Comparing distance to the site's neighbours and change in volume per atom among point defects in crystals that contain lead

We begin with a table of 6 point defects in crystals that contain lead. It shows the distance to the site's neighbours and change in volume per atom of each crystal, calculated in UPET with PET-MAD-S 1.6+D3(BJ).

```
crystal      crystal structure                      defect  mean distance to neighbours (Å)  change in volume (%)
Ba2HfPbO6                Fm-3m  Sb-doped, cell of 40 atoms                           2.0287                -1.582
Si3Ge6SnPb2               P31m  Ga-doped, cell of 36 atoms                           2.4260                -2.118
Pd3Pb2S2                  R-3m                      25% As                           2.6293                -2.456
SiPbC2                    P3m1                    16.7% Ga                           2.0606                 1.725
LiGaPb2O6                P-31m  Sb-doped, cell of 30 atoms                           1.9857                 3.335
PbO                     P4/nmm                      25% Ag                           2.1392                -9.515
```

- The table suggests an inverse connection between distance to the site's neighbours and change in volume per atom. Crystals with a larger distance to the site's neighbours usually show a smaller change in volume per atom.
- Not every crystal fits this picture. For Ga-doped Si3Ge6SnPb2 the distance to the site's neighbours is 2.4260 Å, which is larger than the 2.1392 Å of PbO with 25% Ag, but for PbO with 25% Ag the change in volume per atom is -9.515 %, and that of Ga-doped Si3Ge6SnPb2, -2.118 %, is larger.
- The change in volume per atom ranges from -9.515 % for PbO with 25% Ag to 3.335 % for Sb-doped LiGaPb2O6.